**Values of lattice parameter a and minimum direct gap for crystals of space group P3m1 that contain phosphorus**

For 11 crystals of space group P3m1 that contain phosphorus, the table gives the lattice parameter a and minimum direct gap as calculated with PBEsol+D3 in GPAW.

| crystal | a (Å) | minimum direct gap (eV) |
|---|---|---|
| Al2GaP3 | 3.86 | 2.109 |
| Al2GaAs2P | 3.95 | 1.455 |
| Al2AsP | 3.92 | 1.828 |
| In2AsP | 4.19 | 0.160 |
| Ga6AsP5 | 3.87 | 1.020 |
| AlB2SbP2 | 3.57 | 0.626 |
| AlGaInP3 | 3.93 | 0.923 |
| Ga3AsP2 | 3.90 | 1.218 |
| AlGa3P4 | 3.85 | 1.470 |
| Al3AsP2 | 3.90 | 2.388 |
| Al6AsP5 | 3.87 | 1.988 |

The minimum direct gap does not follow the lattice parameter a in any clear way here. The 7 crystals that contain arsenic have a mean lattice parameter a of 3.94 Å, the others one of 3.80 Å.

Nearly equal in lattice parameter a (3.92 Å and 3.93 Å), Al2AsP and AlGaInP3 differ clearly in minimum direct gap (1.828 eV and 0.923 eV). No crystal in the table exceeds the lattice parameter a of In2AsP (4.19 Å), and none falls below that of AlB2SbP2 (3.57 Å). Some of these crystals exist only on paper, and calculations of this kind cannot show whether all of them can be made.